Listed are 7 crystals that contain lanthanum together with their transverse speed of sound and Young's modulus. The numbers come from calculations with SevenNet-l3i5, run in SevenNet.

| crystal | structure | transverse speed of sound (km/s) | Young's modulus (GPa) |
|---|---|---|---|
| La3SnO | Pm-3m | 1.535 | 45.60 |
| La2HC | R-3m | 2.081 | 67.40 |
| LaTaSe2O2 | R-3m | 2.119 | 91.31 |
| LaAlSe3 | cubic perovskite | 2.621 | 98.49 |
| CaLaAlO4 | I4mm | 3.776 | 191.60 |
| LaScAl2O6 | Fm-3m | 4.629 | 288.49 |
| LaCr2B6 | Immm | 4.755 | 334.88 |

At 4.755 km/s, LaCr2B6 tops the table in transverse speed of sound, while La3SnO sits at the bottom with 1.535 km/s. Sorting the crystals by transverse speed of sound gives exactly the same order as sorting them by Young's modulus, with no exceptions.